This table contains 15 point defects in crystals that contain gallium. Their maximum shift of a host atom and maximum gap near the Fermi level were computed in the unnamed code with r2SCAN.

| crystal | crystal structure | defect | max. shift of a host atom (Å) | max. gap near the Fermi level (eV) |
|---|---|---|---|---|
| Sc2GaInN4 | P3m1 | Sc interstitial, cell of 33 atoms | 1.795 | 1.0 |
| AlGa5As3P3 | Pm | As interstitial, cell of 25 atoms | 1.091 | 0.6 |
| Ga2Se3 | I4_1md | Se vacancy (3-fold site), cell of 39 atoms | 1.062 | 1.9 |
| TiGaCl6 | – | Ti vacancy, sheet, cell of 31 atoms | 0.980 | 2.2 |
| Sc2GaInO6 | Cm | O vacancy (next to 2 Ga), cell of 29 atoms | 0.398 | 3.0 |
| Ga3AlN4 | P3m1 | Ga vacancy (site 2 of 3), cell of 31 atoms | 0.243 | 0.9 |
| AlGa3O6 | R3 | Ga vacancy (site 3 of 3), cell of 39 atoms | 0.219 | 3.5 |
| Ga2AsP | P-4m2 | P vacancy, cell of 31 atoms | 0.183 | 0.8 |
| AlGa2In3P6 | P31m | P-on-Ga antisite, cell of 36 atoms | 0.162 | 0.6 |
| GaBO3 | R-3c | H interstitial, cell of 41 atoms | 0.154 | 4.9 |
| Mg2Al3GaO8 | R-3m | O vacancy (next to 3 Al and 1 Mg), cell of 27 atoms | 0.140 | 2.7 |
| GaCuSiSe4 | I-4 | Cu vacancy, cell of 34 atoms | 0.137 | 2.1 |
| Ga2In2AsP3 | Cmm2 | As-on-In antisite, cell of 32 atoms | 0.106 | 0.4 |
| YSc2Ga2N5 | R-3m | Y-on-Sc antisite, cell of 30 atoms | 0.097 | 1.4 |
| AlGaO3 | R3c | Ga-on-Al antisite, cell of 40 atoms | 0.060 | 4.7 |

The largest maximum gap near the Fermi level in the table is found for the H interstitial in GaBO3 (4.9 eV), the smallest for the As-on-In antisite in Ga2In2AsP3 (0.4 eV). No clear relation between the maximum shift of a host atom and the maximum gap near the Fermi level is seen in this table. Averaged over the 5 crystals that contain oxygen, the maximum gap near the Fermi level is 3.8 eV, while the remaining crystals average 1.2 eV.